## Crystals that contain gallium: Young's modulus and effective hole mass

Listed below are Young's modulus and effective hole mass of 11 crystals that contain gallium. Every value was calculated with PBE+D3(BJ) using VASP.

| crystal | Young's modulus (GPa) | hole mass (mₑ) |
|---|---|---|
| LaGaTe3 (P3m1) | 36 | 0.535 |
| GaIn3Se4 (Pm) | 40 | 0.109 |
| GaInSe2 (P6_3mc) | 41 | 0.137 |
| GaInSe2 (Pm) | 43 | 0.148 |
| GaIn3S4 (Pm) | 45 | 0.283 |
| GaInS2 (P6_3mc) | 47 | 0.309 |
| Ga3InSeS3 (P3m1) | 48 | 0.346 |
| GaSe (P6_3/mmc) | 48 | 0.215 |
| GaSe (R3m) | 48 | 0.205 |
| GaSe (P6_3mc) | 49 | 0.208 |
| GaAs (zinc blende) | 105 | 0.065 |

In this table the Young's modulus and the effective hole mass show no clear relation. LaGaTe3 shows the largest effective hole mass here (0.535 mₑ), GaAs the smallest (0.065 mₑ).